Crystals of three elements: volume per atom and net spin moment per atom

This table holds 9 crystals of three elements. The volume per atom and net spin moment per atom shown for each were calculated with r2SCAN in VASP 6.6.1.

| crystal | structure | volume per atom (Å³) | net moment per atom (μB) |
|---|---|---|---|
| TaCo2Ni | R-3m | 11.87 | 0.24 |
| Fe3Co2Ni7 | P-4m2 | 10.85 | 1.42 |
| Fe4Co3Pd | Cmmm | 12.07 | 2.27 |
| MnGeO3 | R3c | 9.91 | 1.00 |
| CoNi2Pd3 | Amm2 | 13.18 | 0.78 |
| NbCo2Ni | P4/mmm | 11.87 | 0.22 |
| FeNi6Sn | P4/mmm | 11.74 | 0.71 |
| Cd5CuO6 | P31m | 15.46 | 0.08 |
| Gd2TeO2 | I4/mmm | 19.82 | 2.80 |

The net spin moment per atom ranges from 0.08 μB for Cd5CuO6 up to 2.80 μB for Gd2TeO2. In this table, volume per atom and net spin moment per atom are not related in any clear way. I find TaCo2Ni and Fe4Co3Pd nearly matched in volume per atom (11.87 Å³, 12.07 Å³), while their net spin moment per atom values (0.24 μB, 2.27 μB) are clearly different.